Crystals that contain arsenic compared by minimum direct gap and effective hole mass

For 6 crystals that contain arsenic, the minimum direct gap and effective hole mass were computed at the PBE+D3(BJ) level with VASP. The table gives the results. All crystals entered the calculations in structures previously relaxed with PBE. The mean atomic mass column is computed from the chemical formula alone.

```
crystal      structure  minimum direct gap (eV)  hole mass (mₑ)  mean atomic mass (u)
Al4AsP3            R3m                     2.25            0.34                    34
Al3Ga2As3P2       Imm2                     1.37            0.34                    51
Al5Sb2As2P          Cm                     1.16            0.34                    56
Al3SbAs2            Pm                     0.89            0.21                    59
Al3In2As5           C2                     0.81            0.16                    69
Al2Ga2InAs5         Cm                     0.48            0.10                    68
```

Crystals that contain phosphorus (3 in the table) reach a mean effective hole mass of 0.34 mₑ, compared with 0.16 mₑ for the rest. The table shows a tendency for the minimum direct gap to rise along with the effective hole mass.

Whether each of these crystals can actually be made is not settled by such calculations, and some are known only on paper.